The following table gathers calculated values of the mean nearest-neighbour distance, minimum direct gap and formation energy for 14 crystals of space group R3m that contain sulfur. All of them come from LDA calculations carried out in CP2K.

```
crystal      mean nearest-neighbour distance (Å)  minimum direct gap (eV)  formation energy (eV/atom)
Mg2Zn3S5                                    2.33                    2.173                       -1.12
Y3InSe3S3                                   2.68                    1.667                       -1.67
Al2CS                                       1.99                    1.725                       -0.01
Zn5Se4S                                     2.38                    1.244                       -0.73
Sb2TeSeS                                    2.82                    0.248                       -0.17
Zn3Cd2S5                                    2.34                    1.248                       -0.80
Mg3Cd2Se2S3                                 2.48                    1.593                       -1.03
MgZn3S4                                     2.31                    2.115                       -1.05
In2SeS                                      2.57                    0.356                       -0.56
Mg5Se4S                                     2.52                    2.318                       -1.22
Cd2SnPb2S5                                  2.77                    0.469                       -0.57
MgAlGa3CdS8                                 2.42                    1.474                       -0.93
ScBiTe2S                                    2.82                    0.498                       -0.90
In4TeSeS2                                   2.62                    0.149                       -0.49
```

The formation energy is highest for Al2CS (-0.01 eV/atom) and lowest for Y3InSe3S3 (-1.67 eV/atom). Crystals with a higher formation energy mostly show a smaller minimum direct gap, even if a few do not follow this pattern. Compare Al2CS with ScBiTe2S. Although Al2CS has the higher formation energy (-0.01 eV/atom versus -0.90 eV/atom), its minimum direct gap of 1.725 eV is larger than that of ScBiTe2S, which is 0.498 eV. A word of caution is in order. Such calculations do not establish that all of these crystals can be made, and some exist only on paper.